For this table we took 8 crystals of two elements and ran r2SCAN+rVV10 calculations in VASP 6.6.1 to get their maximum zone-centre phonon frequency without LO shift and maximum atomic spin moment.

```
crystal   structure  max. phonon at Γ, no LO shift (cm⁻¹)  max. spin moment of an atom (μB)
CuBr2     CdI2 type                                   175                             0.464
CuCl2          C2/m                                   304                             0.551
VSe2       P6_3/mmc                                   352                             1.128
VTe2       P6_3/mmc                                   292                             1.235
CoPt      CsCl type                                   202                             2.196
FePd      CsCl type                                   184                             3.321
FeCl2          R-3m                                   278                             3.610
MnPt3    Cu3Au type                                   212                             4.041
```

VSe2 stood out with the highest maximum zone-centre phonon frequency without LO shift of the set, 352 cm⁻¹, and CuBr2 with the lowest maximum zone-centre phonon frequency without LO shift, 175 cm⁻¹. Put side by side, maximum zone-centre phonon frequency without LO shift and maximum atomic spin moment showed no clear relation for these crystals.